Calculated band gaps of crystals that contain silicon

We calculated the band gaps for 8 crystals that contain silicon using revTPSS in VASP, and the results are gathered in the table. The crystal structures were relaxed beforehand with PBEsol, a different method from the one used for the values here. No calculation is behind the mean atomic mass. It is fixed by the composition given in the formula. Whether a crystal in this list can be made is a separate question that such calculations do not answer, and some exist only on paper.

| crystal | structure | mean atomic mass (u) | band gap (eV) |
|---|---|---|---|
| SiO2 | P6_222 | 20.0 | 5.901 |
| SiGeO4 | Pmn2_1 | 27.5 | 3.122 |
| PdPt2IrSi4 | Pm | 100.1 | 0.000 |
| Si2GeSnO8 | Immm | 31.3 | 2.667 |
| Co2NiRuSi8 | P2/m | 41.9 | 0.000 |
| Pd6Si2Ge | P-6 | 85.3 | 0.000 |
| SiGe2SnO8 | Pm | 35.0 | 1.928 |
| Si4GeC5 | P3m1 | 24.5 | 1.490 |

A mean band gap of 3.404 eV is found for the 4 crystals that contain oxygen, against 0.372 eV for the remaining ones. Crystals with a higher mean atomic mass tend to have a smaller band gap, though the trend has exceptions. The trend does not hold for Si2GeSnO8 compared with Si4GeC5. Although Si2GeSnO8 has the higher mean atomic mass, 31.3 u against 24.5 u, its band gap of 2.667 eV is larger than the 1.490 eV of Si4GeC5.